The table lists the calculated substitution energy and distance to the site's neighbours of 7 point defects in crystals that contain silicon. All values were obtained with HSE06 in the unnamed plane-wave code.

```
crystal,crystal structure,defect,substitution energy (eV),mean distance to neighbours (Å)
Mg2Si,antifluorite,"Sn-doped, cell of 48 atoms",0.02,2.852
Sc5Si3,P6_3/mcm,"Hf-doped, cell of 48 atoms",0.29,2.830
Ta5Si3,I4/mcm,"Al-doped, cell of 32 atoms",0.60,2.791
CoSi2,fluorite,"Nb-doped, cell of 24 atoms",0.63,2.339
NiSi2,fluorite,"Ga-doped, cell of 24 atoms",3.73,2.491
TaSi4C5,P3m1,"Bi-doped, cell of 40 atoms",4.63,2.399
SiC,zinc blende,"Cd-doped, cell of 54 atoms",6.60,2.155
```

With 2.852 Å, Sn-doped Mg2Si has the largest distance to the site's neighbours of all crystals in the table, whereas the distance to the site's neighbours of Cd-doped SiC is smallest, at 2.155 Å. The substitution energies and distances to the site's neighbours in the table are broadly anticorrelated: crystals with a higher substitution energy mostly show a smaller distance to the site's neighbours. Counter to this tendency, the distance to the site's neighbours of Ga-doped NiSi2 (2.491 Å) is larger than that of Nb-doped CoSi2 (2.339 Å), even though the substitution energy of Ga-doped NiSi2 is higher (3.73 eV vs 0.63 eV). Defect energies are reported for neutral defects, with atoms exchanged with the pure elements.